For 9 crystals of space group I4_1/amd I computed the minimum direct gaps with LDA. The calculations were carried out in ABINIT 10.8.3, and the table summarizes the results. I took the crystal structures from earlier relaxations performed with PBEsol. Unlike the other columns, the mean atomic mass is not a result of the calculations but is fixed by the formula.

| crystal | minimum direct gap (eV) | mean atomic mass (u) |
|---|---|---|
| Li3BN2 | 3.23 | 9.94 |
| SiO2 | 6.80 | 20.03 |
| CaCrO4 | 2.24 | 26.01 |
| TiO2 | 2.41 | 26.62 |
| ZrO2 | 4.08 | 41.07 |
| HfSiO4 | 5.73 | 45.10 |
| HfTiO4 | 3.56 | 48.39 |
| HfSnO4 | 2.50 | 60.20 |
| HfO2 | 4.62 | 70.16 |

Across this set, the minimum direct gap does not follow the mean atomic mass in any clear way. Of the crystals in the table, SiO2 has the largest minimum direct gap, 6.80 eV, and CaCrO4 has the smallest, 2.24 eV.